**Crystals that contain silicon: bulk modulus and band gap**

This table contains 15 crystals that contain silicon together with their bulk modulus and band gap, each calculated with LDA as implemented in GPAW 26.7.0.

```
crystal	structure	bulk modulus (GPa)	band gap (eV)
SiGe2Pb	P-4m2	60.9	0.00
Si6SnPb	P-42m	75.6	0.00
ZrSiSe	P4/nmm	129.5	0.00
SiGe2	Pmn2_1	82.0	0.37
TiSiC2	P-4m2	198.9	0.30
AgAuHgSiTe4	I-4	57.6	0.00
ZrSiS	P4/nmm	149.1	0.00
Ru2SiGe	Heusler	271.9	0.00
CoRuSi2	P4/mmm	266.3	0.00
Si2Ge3Sn	P3m1	73.4	0.00
SiGe3	P-4m2	79.7	0.23
SiSe2	CdI2 type	42.5	0.25
ZrSiTe	P4/nmm	94.4	0.00
MoSi2	P6_222	227.3	0.00
VSiGe	I4mm	172.8	0.00
```

Within this table, the band gap cannot be inferred from the bulk modulus. The two show no clear trend.